## Calculated values of Young's modulus, lattice parameter a and transverse speed of sound across crystals of space group Pa-3

The table below lists the calculated Young's modulus, lattice parameter a and transverse speed of sound of 9 crystals of space group Pa-3. All values were obtained with LDA in SIESTA 5.4.2.

| crystal | Young's modulus (GPa) | a (Å) | transverse speed of sound (km/s) |
|---|---|---|---|
| RuO2 | 442 | 4.7922 | 4.628 |
| GeO2 | 404 | 4.7032 | 4.924 |
| RuS2 | 337 | 5.5721 | 4.656 |
| WS2 | 164 | 5.8065 | 2.689 |
| HfS2 | 111 | 6.1670 | 2.441 |
| TiS2 | 97 | 5.8930 | 3.118 |
| HfSe2 | 95 | 6.4692 | 2.065 |
| TiSe2 | 92 | 6.2317 | 2.460 |
| PtTe2 | 89 | 6.6022 | 1.771 |

Crystals with a higher Young's modulus tend to have a smaller lattice parameter a. Compare RuO2 with GeO2. The Young's modulus is higher for RuO2 (442 GPa against 404 GPa), but the lattice parameter a of RuO2 is larger (4.7922 Å against 4.7032 Å). Among these crystals, RuO2 has the highest Young's modulus at 442 GPa, while PtTe2 has the lowest at 89 GPa.